Calculated values of electron affinity, ionisation energy and mean nearest-neighbour distance across films that contain oxygen

This table collects the calculated electron affinity, ionisation energy and mean nearest-neighbour distance of 12 films that contain oxygen. Quantum ESPRESSO serves for all calculations, which use PBE.

| crystal | crystal structure | film | electron affinity (eV) | ionisation energy (eV) | mean nearest-neighbour distance (Å) |
|---|---|---|---|---|---|
| RbLaO2(11-20) | R-3m | 5.6 Å | 1.40 | 2.81 | 2.4800 |
| Y2O3(0001) | R-3c | 12.7 Å | 1.23 | 3.43 | 2.1898 |
| HfNbO4(001) | P2_1/c | 10.6 Å | 3.55 | 3.62 | 1.9694 |
| MgZnO2(010) | C2/m | 6.1 Å | 3.93 | 4.96 | 2.0059 |
| Cu3AgO2(0001) | R-3m | 6.1 Å | 4.44 | 5.45 | 1.9241 |
| Ta2O5(010) | Cmmm | 13.1 Å | 4.61 | 5.61 | 1.9432 |
| ZnBeO2(11-20) | P3m1 | 5.9 Å | 3.57 | 6.14 | 1.6503 |
| AlInHgO4(11-20) | R3m | 8.4 Å | 5.11 | 6.29 | 1.9326 |
| In2O3(10-11) | R-3c | 9.2 Å | 5.71 | 6.58 | 2.0854 |
| NbVO5(010) | Cm | 3.7 Å | 4.61 | 6.86 | 1.7436 |
| ZnSnO3(11-20) | R3c | 8.0 Å | 6.00 | 6.93 | 1.9939 |
| SiGeO4(100) | P-42_1m | 6.5 Å | 5.48 | 8.46 | 1.7715 |

The ionisation energy and the electron affinity follow a common trend: where the ionisation energy is higher, the electron affinity is usually larger too. The trend does not hold for ZnBeO2(11-20) and Cu3AgO2(0001). Although the ionisation energy of ZnBeO2(11-20) is higher (6.14 eV against 5.45 eV), its electron affinity is smaller (3.57 eV against 4.44 eV). With 6.00 eV, ZnSnO3(11-20) reaches the largest electron affinity of the set. Y2O3(0001) marks the other end with 1.23 eV.